The data cover 14 films that contain tantalum. For each one the table gives the density of states near the Fermi level and work function. We calculated them with PBEsol, using the unnamed plane-wave code.

| crystal | crystal structure | film | DOS within 0.2 eV of the Fermi level (states/eV per atom) | work function (eV) |
|---|---|---|---|---|
| TiTaC(11-20) | – | 9 Å, Ta at the surface | 0.773 | 3.46 |
| Ti3Ta2VC3(11-20) | – | 9 Å, V at the surface | 0.826 | 3.47 |
| Ta6Nb4C5(11-20) | – | 8 Å, Nb at the surface | 0.807 | 3.70 |
| Ta5Nb3Pd(100) | – | 10 Å, Nb at the surface | 1.141 | 3.77 |
| Ta8W(100) | I4/mmm | 4.9 Å | 0.694 | 3.82 |
| Ta6Al7(10-11) | R-3m | 13.1 Å | 0.641 | 4.05 |
| Ta5As4(110) | I4/m | 20.8 Å | 0.405 | 4.07 |
| Ta2Si(101) | – | 10 Å, Si at the surface | 0.834 | 4.07 |
| Ta2CS(11-20) | – | 8 Å, C at the surface | 0.486 | 4.13 |
| TaNb2N3(11-20) | P-6m2 | 7.3 Å | 0.553 | 4.24 |
| Ta2WCN2(010) | Amm2 | 17.5 Å | 0.263 | 4.27 |
| TiTaSi4(110) | F222 | 6.2 Å | 0.660 | 4.28 |
| Ta2NbSi2Ge4(001) | C222 | 13.4 Å | 0.679 | 4.38 |
| TaAsP(010) | C2/m | 6.7 Å | 0.379 | 4.67 |

The table shows a trend. Where the work function is larger, the density of states near the Fermi level is mostly lower. The trend does not hold for Ta2NbSi2Ge4(001) and Ta5As4(110). Work function: 4.38 eV for Ta2NbSi2Ge4(001), 4.07 eV for Ta5As4(110). Density of states near the Fermi level: 0.679 states/eV per atom for Ta2NbSi2Ge4(001), 0.405 states/eV per atom for Ta5As4(110). So Ta2NbSi2Ge4(001) has the larger work function, but its density of states near the Fermi level is higher. Of the crystals listed, 4 contain niobium. On average their density of states near the Fermi level is 0.795 states/eV per atom. The other crystals average 0.596 states/eV per atom.